How crystals that contain vanadium compare in density and formation energy

Calculations with WC in Quantum ESPRESSO 7.5 supply the density and formation energy of 12 crystals that contain vanadium, which the following table sets side by side. The mean atomic mass does not come from the calculations. It follows directly from the chemical formula.

```
crystal      structure  density (g/cm³)  formation energy (eV/atom)  mean atomic mass (u)
TaV2       cubic Laves            10.66                     -0.1107                    94
VWN             P4/nmm            12.57                     -0.4634                    83
TaVN            P4/nmm            11.92                     -0.9923                    82
VFeSb     half-Heusler             8.06                     -0.2377                    76
TaVCN            P-6m2             9.28                     -0.7528                    64
TaVC2              P-6            10.10                     -0.0466                    64
VRuSi2          P4/mmm             6.89                     -0.4485                    52
VMoSi3Ge          Amm2             6.27                     -0.4250                    51
VMo2N3             R32             8.34                     -0.8330                    47
TiVSi           P4/nmm             5.00                     -0.4257                    42
Y2VAsO8          I-4m2             4.52                     -2.7400                    36
YVO4          I4_1/amd             4.28                     -3.0997                    34
```

VWN has the highest density in the table, 12.57 g/cm³, while YVO4 has the lowest, 4.28 g/cm³. Where the density is higher, the mean atomic mass tends to be higher too. Compare VMo2N3 with VRuSi2. The density is higher for VMo2N3, 8.34 g/cm³ against 6.89 g/cm³, and still the mean atomic mass of VMo2N3 is lower: 47 u against 52 u. Although its atoms are heavier, VRuSi2 is less dense than VMo2N3. Density equals mean atomic mass over volume per atom, and each atom of VRuSi2 occupies 12.538 Å³, compared with 9.458 Å³ in VMo2N3. That extra room explains the difference. Split the table in two: 4 crystals contain nitrogen and average a density of 10.53 g/cm³, and the remaining ones average 6.97 g/cm³.